All values in the table below are results of calculations with PBE in SIESTA 5.4.2. They give the maximum gap near the Fermi level and distance to the site's neighbours of 11 point defects in crystals that contain oxygen.

```json
[
  {"crystal": "Na3ClO", "crystal structure": "Pm-3m", "defect": "12.5% P", "max. gap near the Fermi level (eV)": 1.58, "mean distance to neighbours (Å)": 2.5447},
  {"crystal": "CdO", "crystal structure": "rock salt", "defect": "H-doped, cell of 32 atoms", "max. gap near the Fermi level (eV)": 0.45, "mean distance to neighbours (Å)": 2.4259},
  {"crystal": "La3YO6", "crystal structure": "Cm", "defect": "8.33% N", "max. gap near the Fermi level (eV)": 3.09, "mean distance to neighbours (Å)": 2.4038},
  {"crystal": "Ta2O5", "crystal structure": "Cmmm", "defect": "10% F", "max. gap near the Fermi level (eV)": 2.00, "mean distance to neighbours (Å)": 2.2495},
  {"crystal": "SiBi12O20", "crystal structure": "I23", "defect": "H-doped, cell of 33 atoms", "max. gap near the Fermi level (eV)": 1.97, "mean distance to neighbours (Å)": 2.2367},
  {"crystal": "KLaO2", "crystal structure": "R-3m", "defect": "14.3% Zr", "max. gap near the Fermi level (eV)": 3.76, "mean distance to neighbours (Å)": 2.1960},
  {"crystal": "MgO", "crystal structure": "wurtzite", "defect": "In-doped, cell of 36 atoms", "max. gap near the Fermi level (eV)": 2.54, "mean distance to neighbours (Å)": 2.1836},
  {"crystal": "Pt3PO4F3", "crystal structure": "R3", "defect": "25% N", "max. gap near the Fermi level (eV)": 1.11, "mean distance to neighbours (Å)": 1.8065},
  {"crystal": "TiO2", "crystal structure": "Fd-3m", "defect": "Ge-doped, cell of 24 atoms", "max. gap near the Fermi level (eV)": 3.38, "mean distance to neighbours (Å)": 1.7700},
  {"crystal": "HfO2", "crystal structure": "P4_2/nmc", "defect": "25% Si, +3% biaxial strain in the (001) plane", "max. gap near the Fermi level (eV)": 3.93, "mean distance to neighbours (Å)": 1.7114},
  {"crystal": "SiO2", "crystal structure": "P1", "defect": "6.25% N", "max. gap near the Fermi level (eV)": 4.11, "mean distance to neighbours (Å)": 1.7090}
]
```

The maximum gap near the Fermi level and the distance to the site's neighbours tend to move in opposite directions across the table. A counterexample is provided by La3YO6 with 8.33% N and Pt3PO4F3 with 25% N. The maximum gap near the Fermi level is 3.09 eV for La3YO6 with 8.33% N and 1.11 eV for Pt3PO4F3 with 25% N, so that of La3YO6 with 8.33% N is larger. The distance to the site's neighbours is 2.4038 Å for La3YO6 with 8.33% N and 1.8065 Å for Pt3PO4F3 with 25% N, so that of La3YO6 with 8.33% N is larger. Of all crystals listed, SiO2 with 6.25% N has the largest maximum gap near the Fermi level (4.11 eV) and H-doped CdO the smallest (0.45 eV).